Computed density, volume per atom and formation energy of crystals that contain indium

The density, volume per atom and formation energy in the following table are calculated values. They were obtained with PET-MAD-S 1.6 in UPET for 9 crystals that contain indium. The mean atomic mass in the table is not a result of the calculations. It follows directly from the chemical formula.

```
crystal            density (g/cm³)  mean atomic mass (u)  volume per atom (Å³)  formation energy (eV/atom)
Al2In4Sb3As3 (Cm)            5.165                 91.94                  29.6                      −0.314
GaIn3Sb2P2 (Cmm2)            5.229                 89.96                  28.6                      −0.250
MgIn2As (Cm)                 5.478                 82.22                  24.9                      −0.200
NaInSe2 (R-3m)               5.112                 73.94                  24.0                      −1.018
Al2Ga3InAs6 (Cm)             4.819                 68.96                  23.8                      −0.468
LiY2Zn8In (Pmmm)             6.340                 68.55                  18.0                      −0.347
AlIn5P2N4 (Cm)               5.718                 59.92                  17.4                      −0.245
GaInN2 (P4/nmm)              7.929                 53.14                  11.1                      −0.010
Al2InN3 (Imm2)               4.893                 35.13                  11.9                      −1.100
```

As a tendency, a crystal with a larger volume per atom also has a higher mean atomic mass. One exception is Al2InN3, whose volume per atom of 11.9 Å³ is larger than the 11.1 Å³ of GaInN2, whilst its mean atomic mass, 35.13 u, is lower than 53.14 u. The largest volume per atom in the table belongs to Al2In4Sb3As3 and the smallest volume per atom to GaInN2.